### Computed ionisation energy, electron affinity and minimum direct gap for a set of films with (001) faces

Listed below are 9 films with (001) faces together with their ionisation energy, electron affinity and minimum direct gap. Each value comes from a calculation with HSE06 in Quantum ESPRESSO. The crystal structures had been relaxed with PBEsol before these calculations were run.

| crystal | crystal structure | film | ionisation energy (eV) | electron affinity (eV) | minimum direct gap (eV) |
|---|---|---|---|---|---|
| Cu4Au2S3(001) | – | 8 Å, Au at the surface | 5.1 | 3.20 | 1.9 |
| Si(001) | diamond | 9.5 Å, H-capped | 5.6 | 3.57 | 2.0 |
| Ti3S2O4(001) | – | 7 Å, S at the surface | 7.6 | 5.53 | 2.0 |
| CaS(001) | rock salt | 14.1 Å | 5.4 | 1.98 | 3.5 |
| CsBr(001) | rock salt | 14.4 Å | 6.4 | 1.08 | 5.3 |
| RbBr(001) | rock salt | 13.6 Å | 6.6 | 1.26 | 5.3 |
| CsCl(001) | rock salt | 3.4 Å | 6.5 | 1.02 | 5.5 |
| RbCl(001) | rock salt | 13.1 Å | 6.9 | 0.94 | 6.0 |
| Ba2BrCl3(001) | – | 9 Å, Br at the surface | 7.7 | 1.47 | 6.2 |

At the upper end of the electron affinity values is Ti3S2O4(001), with 5.53 eV. At the lower end is RbCl(001), with 0.94 eV. The electron affinity and the minimum direct gap mostly move in opposite directions. A crystal with a larger electron affinity usually has a smaller minimum direct gap.

One exception: Ba2BrCl3(001) has a larger electron affinity than CsBr(001) (1.47 eV against 1.08 eV), while the minimum direct gap of Ba2BrCl3(001) is larger (6.2 eV against 5.3 eV). The 3 crystals that contain sulfur have a mean electron affinity of 3.57 eV. For the others, the mean is 1.56 eV.